Crystals that contain oxygen: computed minimum direct gap and effective electron mass

We calculated the minimum direct gap and effective electron mass of 14 crystals that contain oxygen. The method was TPSS, and the program was VASP. The results are in the table. A prior relaxation with r2SCAN supplied the crystal structures. Unlike the other columns, the mean atomic mass was not computed. It was derived from the formula.

| crystal | minimum direct gap (eV) | mean atomic mass (u) | electron mass (mₑ) |
|---|---|---|---|
| GeSn3O8 (Immm) | 1.185 | 46.4 | 0.19 |
| Zr3HfO8 (Pmm2) | 4.388 | 48.3 | 0.82 |
| Ba2ZrHfO6 (P4/mmm) | 3.638 | 64.0 | 0.51 |
| MgSiAs2O8 (Amm2) | 2.558 | 27.5 | 0.40 |
| Zr2TiGeO8 (Cm) | 3.683 | 35.9 | 1.49 |
| LaMgAlO4 (I4mm) | 2.896 | 36.3 | 0.35 |
| ZrHfO4 (R-3m) | 3.755 | 55.6 | 0.89 |
| ZrHfSi2O8 (P2) | 3.592 | 37.8 | 0.95 |
| HfSiO4 (R-3m) | 1.840 | 45.1 | 0.84 |
| Al3InO6 (Cm) | 3.635 | 29.2 | 0.34 |
| ScAlO3 (C2/c) | 4.136 | 24.0 | 2.20 |
| AlBO3 (R-3c) | 6.185 | 17.2 | 0.96 |
| LaMgInO4 (I4mm) | 1.793 | 48.9 | 0.28 |
| TaSbO5 (Pmc2_1) | 1.085 | 54.7 | 0.51 |

A larger effective electron mass generally went with a larger minimum direct gap. This was a tendency, not a strict rule. An exception appeared with HfSiO4. Its effective electron mass of 0.84 mₑ exceeded the 0.34 mₑ of Al3InO6. Its minimum direct gap of 1.840 eV was nonetheless smaller than that of Al3InO6, which was 3.635 eV. Another case went against the trend. We compared Zr2TiGeO8 with Zr3HfO8. The effective electron mass was larger for Zr2TiGeO8 (1.49 mₑ against 0.82 mₑ). The minimum direct gap of Zr2TiGeO8 was smaller than that of Zr3HfO8, though (3.683 eV against 4.388 eV). The mean effective electron mass was 0.34 mₑ for the 3 crystals that contain magnesium. It was 0.88 mₑ for all other crystals.